Here are the calculated ionisation energy, energy above the bulk and band gap of 11 sheets that contain oxygen. Method: r2SCAN+D3(BJ), run in VASP 6.6.1.

| crystal | form | ionisation energy (eV) | energy above the bulk (J/m²) | band gap (eV) |
|---|---|---|---|---|
| Mg2H2O3 | single layer | 4.0 | 0.59 | 3.4 |
| Au2SO4 | 4 layers | 5.8 | 0.36 | 1.4 |
| V2O5 | 2 layers | 9.2 | 0.52 | 2.3 |
| Cu2SO4 | 2 layers | 5.2 | 0.59 | 1.9 |
| SbAsO4 | single layer | 7.0 | 0.46 | 4.3 |
| VMoO5 | 2 layers | 6.4 | 0.75 | 0.6 |
| Tl2O | 3 layers | 4.9 | 0.35 | 1.0 |
| CdH2O2 | 2 layers | 4.6 | 0.61 | 2.6 |
| PbO | 3 layers | 4.9 | 0.36 | 2.6 |
| MgH2O2 | single layer | 4.7 | 0.65 | 4.0 |
| CaH2O2 | 3 layers | 5.1 | 0.53 | 4.5 |

In energy above the bulk, Tl2O sits at the bottom with 0.35 J/m². VMoO5 sits at the top with 0.75 J/m². The energy above the bulk and the ionisation energy show no clear relation in this table. V2O5 and CaH2O2 match closely in energy above the bulk, at 0.52 J/m² and 0.53 J/m². In ionisation energy they differ clearly, at 9.2 eV and 5.1 eV.